# Calculated estimated Vickers hardness, Poisson's ratio and minimum optical phonon frequency of crystals of space group Imm2

We start with 8 crystals of space group Imm2. Their estimated Vickers hardness, Poisson's ratio and minimum optical phonon frequency were calculated with MACE-MPA-0 in MACE 0.3.16, and the table shows the results.

```
crystal      estimated Vickers hardness (GPa)  Poisson's ratio  min. optical phonon at Γ (cm⁻¹)
AlGaInAs3                                4.03           0.3122                             62.6
Ge9Sn                                    5.38           0.2755                             58.6
Ga5AsP4                                  6.38           0.2739                             74.4
GaIn2Sb3                                 3.07           0.2989                             48.7
In5As4P                                  3.36           0.3248                             42.9
AlGa4As4P                                5.60           0.2816                             61.5
Al3Ga2Sb4As                              3.96           0.2908                             49.6
Al2GaSb2As                               4.07           0.2862                             68.7
```

The minimum optical phonon frequency is highest for Ga5AsP4 (74.4 cm⁻¹) and lowest for In5As4P (42.9 cm⁻¹). A higher minimum optical phonon frequency and a higher estimated Vickers hardness tend to go together in these crystals, even if not every crystal fits the pattern. One exception is worth pointing out: AlGaInAs3 has a higher minimum optical phonon frequency than Ge9Sn (62.6 cm⁻¹ against 58.6 cm⁻¹), but its estimated Vickers hardness is lower, 4.03 GPa compared with 5.38 GPa. Comparing Al2GaSb2As with AlGa4As4P gives another counterexample. The minimum optical phonon frequency of Al2GaSb2As, at 68.7 cm⁻¹, is higher than the 61.5 cm⁻¹ of AlGa4As4P, whereas its estimated Vickers hardness, at 4.07 GPa, is lower than the 5.60 GPa found for AlGa4As4P. Averaged over the 3 crystals that contain indium, the minimum optical phonon frequency is 51.4 cm⁻¹. For the remaining crystals the average is 62.6 cm⁻¹.